Volume per atom and density of states near the Fermi level for a set of crystals that contain nitrogen

This file holds volume per atom and density of states near the Fermi level for 8 crystals that contain nitrogen. The values come from r2SCAN calculations run in the unnamed code.

```
crystal    structure  volume per atom (Å³)  DOS within 0.2 eV of the Fermi level (states/eV per atom)
Ta3CN2          Amm2                  11.6                                                        0.2
Ga4AsN3         P3m1                  13.8                                                        0.1
ZrHf2TiN4       C2/m                  11.3                                                        0.4
TiTaNb2N4       P4mm                  10.4                                                        0.4
HfNb2CN2        P3m1                  11.2                                                        0.4
ZrHf2C2N        P3m1                  12.4                                                        0.2
Ta4N5           I4/m                  11.2                                                        0.2
WMo3N4          C2/m                  10.0                                                        0.4
```

The table shows a trend. Where the density of states near the Fermi level is higher, the volume per atom is mostly smaller. One exception is ZrHf2TiN4. It has a higher density of states near the Fermi level than Ta4N5 (0.4 states/eV per atom against 0.2 states/eV per atom), but its volume per atom is larger (11.3 Å³ against 11.2 Å³). The largest volume per atom belongs to Ga4AsN3 (13.8 Å³). The smallest volume per atom belongs to WMo3N4 (10.0 Å³).